# Results for films with (101) faces: calculated ionisation energy and band gap

The table below lists the ionisation energy and band gap of 18 films with (101) faces, calculated with HSE06 in the unnamed plane-wave code.

| crystal | crystal structure | film | ionisation energy (eV) | band gap (eV) |
|---|---|---|---|---|
| BeO(101) | P4_2/mnm | 11.6 Å | 8.369 | 7.19 |
| SiO2(101) | P4_12_12 | 8.2 Å | 9.704 | 7.12 |
| HfO2(101) | P4_2/nmc | 11.7 Å | 7.741 | 5.93 |
| CaWO4(101) | I4_1/a | 14.2 Å | 7.269 | 5.92 |
| LaNbO4(101) | I4_1/a | 4.9 Å | 7.710 | 5.78 |
| GeO2(101) | P4_12_12 | 4.1 Å | 9.547 | 5.52 |
| CaMoO4(101) | I4_1/a | 9.5 Å | 7.244 | 5.38 |
| HfGeO4(101) | I4_1/a | 4.4 Å | 8.114 | 5.21 |
| TiO2(101) | I4_1/amd | 3.5 Å | 8.892 | 4.83 |
| YVO4(101) | I4_1/a | 9.1 Å | 7.003 | 4.77 |
| BiVO4(101) | I4_1/a | 4.7 Å | 7.571 | 4.60 |
| ScVO4(101) | I4_1/a | 8.8 Å | 7.475 | 4.39 |
| Sr3Al2O6(101) | I4/mmm | 3.7 Å | 5.807 | 3.98 |
| SrAlGaS4(101) | P4/nbm | 9.2 Å | 6.704 | 3.58 |
| Ba3Lu2O6(101) | I4/mmm | 4.2 Å | 4.828 | 3.57 |
| SrAlGaSe4(101) | P4/nbm | 4.8 Å | 6.224 | 3.27 |
| LaZnPO(101) | P4/nmm | 7.3 Å | 3.275 | 1.99 |
| SrB2C2(101) | I4/mcm | 8.9 Å | 3.956 | 1.09 |

In the majority of cases, the crystals of higher ionisation energy are also those of larger band gap. One departure from the trend concerns TiO2(101) and CaWO4(101). With 8.892 eV against 7.269 eV, TiO2(101) has the higher ionisation energy, but its band gap (4.83 eV) is smaller than that of CaWO4(101) (5.92 eV). Crystals that contain oxygen, 15 in number, show a mean band gap of 5.08 eV, while the others show 2.65 eV.